Listed here are 8 crystals that contain tellurium together with their Fermi velocities. The calculations used PBE as implemented in GPAW 26.7.0. The structures used here had earlier been relaxed with r2SCAN. The mean atomic mass follows directly from each formula and is not a result of the calculations.

| crystal | structure | mean Fermi velocity (×10⁵ m/s) | mean atomic mass (u) |
|---|---|---|---|
| MgZnTe2 | R-3m | 4.354 | 86.22 |
| Cd2TeS | R-3m | 4.710 | 96.12 |
| ZnCdTe2 | R-3m | 5.420 | 108.25 |
| NaBiTe2 | P4/mmm | 3.371 | 121.79 |
| HgZnTe2 | R-3m | 6.073 | 130.29 |
| ZnPbTe2 | R-3m | 5.689 | 131.94 |
| LaTe | rock salt | 6.078 | 133.25 |
| HgCdTe2 | P4/mmm | 6.265 | 142.05 |

HgCdTe2 and NaBiTe2 mark the two ends of the range in Fermi velocity, with 6.265 ×10⁵ m/s and 3.371 ×10⁵ m/s. Crystals with a higher mean atomic mass mostly have a higher Fermi velocity as well. Compare NaBiTe2 with Cd2TeS. NaBiTe2 has the higher mean atomic mass, 121.79 u against 96.12 u, and still its Fermi velocity of 3.371 ×10⁵ m/s is lower than the 4.710 ×10⁵ m/s of Cd2TeS.